**Results for crystals that contain germanium: minimum direct gaps**

For 14 crystals that contain germanium, the minimum direct gaps were calculated with G0W0@PBE using ABINIT 10.8.3 and are given below. These calculations start from structures relaxed with r2SCAN. The mean atomic mass requires no calculation, as the formula determines it.

```
crystal	mean atomic mass (u)	minimum direct gap (eV)
Si3Ge2Sn (P3m1)	58.0	0.6
Si2GeSn (P-4m2)	61.9	0.7
TlGeI3 (cubic perovskite)	131.5	0.7
CsGeI3 (cubic perovskite)	117.2	1.0
SiGe3 (P-4m2)	61.5	1.0
Si3Ge (P-4m2)	39.2	1.1
Si3Ge (P3m1)	39.2	1.2
CsGeBr3 (cubic perovskite)	89.1	1.2
SrAlGeH (P3m1)	47.1	1.7
SiGe (zinc blende)	50.4	2.3
GeSnO4 (Cmmm)	42.6	2.6
ZrGeO4 (Cmmm)	38.0	2.8
TiGeO3 (Amm2)	33.7	4.1
SiGeO4 (Cmmm)	27.5	5.3
```

In most cases, the minimum direct gap is smaller where the mean atomic mass is higher. CsGeI3 departs from this trend: its mean atomic mass of 117.2 u exceeds the 58.0 u of Si3Ge2Sn, yet its minimum direct gap of 1.0 eV is larger than the 0.6 eV of Si3Ge2Sn. Another counterexample involves SiGe and Si3Ge (P-4m2). Although SiGe has the higher mean atomic mass of the two (50.4 u against 39.2 u), its minimum direct gap of 2.3 eV is larger than the value of 1.1 eV for Si3Ge (P-4m2). The mean minimum direct gap is 3.7 eV among the 4 crystals that contain oxygen and 1.1 eV among the others. With 5.3 eV, SiGeO4 shows the largest minimum direct gap. Si3Ge2Sn shows the smallest, with 0.6 eV.